## Calculated effective electron masses of crystals that contain tin

The effective electron masses of the 15 crystals that contain tin in the following table are calculated values, obtained with r2SCAN+rVV10 as implemented in VASP. The calculations start from structures that had already been relaxed with r2SCAN. The column of mean atomic masses is taken from the formulas and does not come from the calculations.

| crystal | structure | electron mass (mₑ) | mean atomic mass (u) |
|---|---|---|---|
| WSnO5 | I4mm | 1.339 | 54.65 |
| Hf2GeSnO8 | P2 | 0.473 | 56.36 |
| SiGe2SnO8 | Pm | 0.281 | 35.00 |
| Si2GeSnO8 | Immm | 0.329 | 31.29 |
| Si2SnN4 | Pm | 0.385 | 32.99 |
| KLaSn2O6 | P4/mmm | 0.234 | 51.14 |
| Si2Ge3Sn | Cc | 0.266 | 65.46 |
| CsLaSn2O6 | P4/mmm | 0.207 | 60.52 |
| GeSnTeSe | R3m | 0.255 | 99.48 |
| ZrGe3Sn2O9 | Cmmm | 0.670 | 46.03 |
| K2SnBr6 | P2_1/c | 0.639 | 75.15 |
| HfSn3O8 | I-42m | 0.253 | 55.22 |
| Ba2TiSnO6 | P4/mmm | 0.393 | 53.72 |
| CdSnO3 | R32 | 0.184 | 55.82 |
| Hf2SnO6 | P-3m1 | 0.613 | 63.52 |

Of all the crystals in the table, WSnO5 shows the largest effective electron mass (1.339 mₑ) and CdSnO3 the smallest (0.184 mₑ). No consistent pattern links the effective electron mass to the mean atomic mass among the crystals listed. GeSnTeSe and HfSn3O8 have nearly the same effective electron mass, 0.255 mₑ and 0.253 mₑ, but clearly different values of the mean atomic mass, 99.48 u and 55.22 u.

Whether every crystal listed here can be made is not something these calculations reveal, and some are known only as computed structures.